The following table holds calculated values. It gives the density of states near the Fermi level, lattice parameter a and Fermi velocity for 7 crystals of the CsCl type. The calculations used LDA in SIESTA 5.4.2.

\begin{tabular}{lrrr}
\hline
crystal & DOS within 0.2 eV of the Fermi level (states/eV per atom) & a (Å) & mean Fermi velocity (×10⁵ m/s) \\
\hline
ZrRh & 0.91 & 3.23 & 5.75 \\
TlBi & 0.59 & 3.87 & 10.96 \\
HfRh & 0.87 & 3.20 & 5.83 \\
TiSi & 1.53 & 3.07 & 2.61 \\
TiPt & 1.33 & 3.11 & 4.17 \\
TiRh & 1.40 & 3.05 & 3.62 \\
AuW & 1.26 & 3.18 & 3.80 \\
\hline
\end{tabular}

No crystal in the table has a lattice parameter a above that of TlBi, which is 3.87 Å. None has a lattice parameter a below that of TiRh, which is 3.05 Å. As a rule, a larger lattice parameter a goes with a lower density of states near the Fermi level in this table. Compare ZrRh with HfRh. The lattice parameter a is larger for ZrRh (3.23 Å against 3.20 Å). The density of states near the Fermi level is higher for ZrRh (0.91 states/eV per atom against 0.87 states/eV per atom). This runs against the tendency. The 3 crystals that contain titanium have a mean lattice parameter a of 3.08 Å. The remaining crystals have a mean of 3.37 Å. HfRh has a lattice parameter a of 3.20 Å, close to the 3.18 Å of AuW. Its density of states near the Fermi level of 0.87 states/eV per atom is clearly apart from the 1.26 states/eV per atom of AuW. Take TiRh 3.05 Å, ZrRh 3.23 Å, HfRh 3.20 Å. These crystals differ in one element only, which moves down its group. The lattice parameter a does not change in one direction throughout.